### Ionisation energy and band gap: calculated values for sheets that contain iodine

For 6 sheets that contain iodine, the ionisation energy and band gap were calculated with r2SCAN in VASP. The results are listed in the table below. The structures were not relaxed with the method used here but were obtained earlier with PBE.

<table>
<tr><th>crystal</th><th>ionisation energy (eV)</th><th>band gap (eV)</th></tr>
<tr><td>BiSbI6</td><td>6.6</td><td>2.57</td></tr>
<tr><td>InI</td><td>5.1</td><td>2.47</td></tr>
<tr><td>In2TlI3</td><td>5.1</td><td>2.60</td></tr>
<tr><td>TlI</td><td>5.6</td><td>3.18</td></tr>
<tr><td>PbIF</td><td>6.9</td><td>2.73</td></tr>
<tr><td>IO3</td><td>8.5</td><td>2.36</td></tr>
</table>

The table shows no clear relation between ionisation energy and band gap.